Calculations with LDA in CP2K give the ionisation energy, band gap and electron affinity of 11 films that contain carbon, collected in the table below.

| crystal | crystal structure | film | ionisation energy (eV) | band gap (eV) | electron affinity (eV) |
|---|---|---|---|---|---|
| Mg2C(111) | antifluorite | 15.7 Å | 2.848 | 1.12 | 1.7 |
| RbC2N3(100) | – | 9 Å, N at the surface | 6.502 | 4.34 | 2.2 |
| RbAsC2N2(100) | – | 9 Å, As at the surface | 4.796 | 2.44 | 2.4 |
| SiC(10-10) | wurtzite | 16.1 Å, H-capped | 4.886 | 2.45 | 2.4 |
| Al2CS(11-20) | R3m | 6.9 Å | 4.816 | 1.06 | 3.8 |
| SiGePbC(11-20) | P3m1 | 3.8 Å | 4.879 | 0.76 | 4.1 |
| Si5SnC6(10-10) | P31m | 9.5 Å | 5.880 | 1.72 | 4.2 |
| GeSn2C(11-20) | R3m | 3.9 Å | 4.659 | 0.49 | 4.2 |
| Si2Ge2SnC(100) | Imm2 | 3.8 Å | 5.079 | 0.88 | 4.2 |
| Si3Ge2C(11-20) | P3m1 | 3.6 Å | 5.029 | 0.60 | 4.4 |
| CdCN2(10-10) | R-3m | 6.1 Å | 5.515 | 0.55 | 5.0 |

RbC2N3(100) tops the list for band gap with 4.34 eV, while GeSn2C(11-20) comes last with 0.49 eV. Where the electron affinity is larger, the band gap is mostly smaller. The tendency has exceptions, among them SiC(10-10) and Mg2C(111). Although the electron affinity of SiC(10-10) is larger, at 2.4 eV against 1.7 eV, its band gap is larger: 2.45 eV against 1.12 eV.